Elastic constant C44 and bulk modulus across crystals of two elements

We calculated elastic constant C44 and bulk modulus for 15 crystals of two elements with PBE+D3(BJ), using CP2K. The table gives the results.

| crystal | structure | C44 (GPa) | bulk modulus (GPa) |
|---|---|---|---|
| SnC | zinc blende | 119 | 120.8 |
| Sn3N4 | P6_3/m | 37 | 106.3 |
| AlP | zinc blende | 64 | 87.3 |
| AlP | wurtzite | 38 | 87.1 |
| GaP | zinc blende | 67 | 83.0 |
| SnP | rock salt | 31 | 79.7 |
| SnAs | rock salt | 26 | 70.1 |
| AgS | zinc blende | 6 | 67.2 |
| SrAu2 | P6/mmm | 24 | 58.4 |
| SnS2 | Fd-3m | 36 | 41.5 |
| SnSe2 | Fd-3m | 28 | 35.5 |
| Li3Ag | P6_3/mmc | 15 | 30.7 |
| Ba3Ge2 | P4_32_12 | 21 | 29.9 |
| KCl | rock salt | 6 | 18.6 |
| Ba3Si | P6_3/mcm | 3 | 7.6 |

- SnC has the highest bulk modulus in the table, 120.8 GPa. The lowest bulk modulus, 7.6 GPa, belongs to Ba3Si.
- In most cases, the elastic constant C44 increases as the bulk modulus does.
- An exception: the bulk modulus of Sn3N4 is higher than that of GaP (106.3 GPa against 83.0 GPa), whereas its elastic constant C44 is lower (37 GPa against 67 GPa).
- The 4 crystals that contain phosphorus have a mean bulk modulus of 84.3 GPa, the others one of 53.3 GPa.